Crystals that contain molybdenum compared by formation energies

Here are 8 crystals that contain molybdenum. Their formation energies were calculated with PBE in VASP 6.6.1. The mean atomic mass column is taken from the formula, not calculated.

```
crystal           formation energy (eV/atom)  mean atomic mass (u)
LaMoSb3 (Pbcm)                        -0.491                 120.0
Ti4Mo4C5 (Cm)                         -0.514                  48.9
AlWMo2 (Imm2)                         -0.062                 100.7
Mn3Mo3B8 (Pmm2)                       -0.451                  38.5
TiTaAl9Mo (Fmm2)                      -0.353                  47.3
TaNbMoSi6 (P2)                        -0.489                  59.8
Mn3MoO8 (P2/m)                        -1.783                  32.4
HfMo3N4 (P-3m1)                       -0.628                  65.3
```

In this set, the formation energy shows no clear trend with the mean atomic mass. AlWMo2 has the highest formation energy (-0.062 eV/atom), Mn3MoO8 the lowest (-1.783 eV/atom).